Listed below are 14 crystals that contain iridium together with their volumes per atom. The values come from PET-OMat-S calculations performed in UPET. Of the quantities listed, the mean atomic mass is the one determined by the formula and not by the calculations.

```
crystal,volume per atom (Å³),mean atomic mass (u)
TaIrO4 (Pmmm),11.54,72.9
Al4CoNi2Ir (Pmmm),12.42,59.6
Fe2NiIr (P4/mmm),12.55,90.7
Al2CoIr (I4/mmm),12.79,76.3
SrIrO3 (cubic perovskite),12.87,65.6
Al3Cu2Ir (P4/mmm),13.42,66.7
MnIr3 (P6_3/mmc),13.79,157.9
IrRu (WC type),14.14,146.6
NiIrSiGe (P2_1/m),14.29,87.9
IrMo (R-3m),15.04,144.1
Pt2Ir2WMo3 (Pmm2),15.18,155.8
TiTaIr2 (P4/mmm),15.57,153.3
YIr2Si2 (I4/mmm),16.61,105.9
IrPb (NiAs type),21.69,199.7
```

There is a general tendency for the volume per atom to increase along with the mean atomic mass, with some departures from it. MnIr3 and YIr2Si2 run counter to this tendency. MnIr3 has the higher mean atomic mass of the two, 157.9 u against 105.9 u, but a smaller volume per atom, 13.79 Å³ against 16.61 Å³. Of all entries, IrPb shows the largest volume per atom (21.69 Å³). At the other end stands TaIrO4, with 11.54 Å³.